### Computed mean nearest-neighbour distance, formation energy and density of some crystals that contain vanadium

Here we compare 12 crystals that contain vanadium by their mean nearest-neighbour distance, formation energy and density. The values are not measured but calculated, with PBEsol in VASP.

| crystal | structure | mean nearest-neighbour distance (Å) | formation energy (eV/atom) | density (g/cm³) |
|---|---|---|---|---|
| Ti3VO8 | C2/m | 1.9227 | -2.95 | 4.4 |
| Ca2VInO6 | P4/mmm | 2.0708 | -2.33 | 4.6 |
| VWO4 | Pc | 1.9185 | -2.26 | 8.0 |
| HfTiVN3 | P3m1 | 2.1163 | -1.67 | 9.1 |
| Sr2VGaN4 | P4mm | 2.0285 | -0.89 | 5.3 |
| VMo3N4 | P6_3/mmc | 2.1164 | -0.79 | 8.6 |
| TaVCN | P-6m2 | 2.0353 | -0.76 | 9.4 |
| Ta3VC4 | P2_1/m | 2.1596 | -0.61 | 12.7 |
| VCo4Ni3Si4 | Pm | 2.3035 | -0.53 | 7.4 |
| V2Te2S | P-6m2 | 2.4880 | -0.43 | 6.1 |
| HfVNi4 | Pmmn | 2.4651 | -0.34 | 10.3 |
| V2Co3Cu3 | C2/m | 2.4143 | -0.03 | 8.8 |

On the whole, the formation energy is higher where the mean nearest-neighbour distance is larger, though the tendency is not without exceptions. The tendency has exceptions. One is Ca2VInO6, which has a larger mean nearest-neighbour distance than Sr2VGaN4 (2.0708 Å against 2.0285 Å) but a formation energy of -2.33 eV/atom, lower than the -0.89 eV/atom of Sr2VGaN4. Dividing the table into the 3 crystals that contain oxygen and those that do not gives mean formation energy values of -2.51 eV/atom and -0.67 eV/atom respectively.

Calculations of this kind do not show whether all of these crystals can actually be made, and some of them exist only on paper.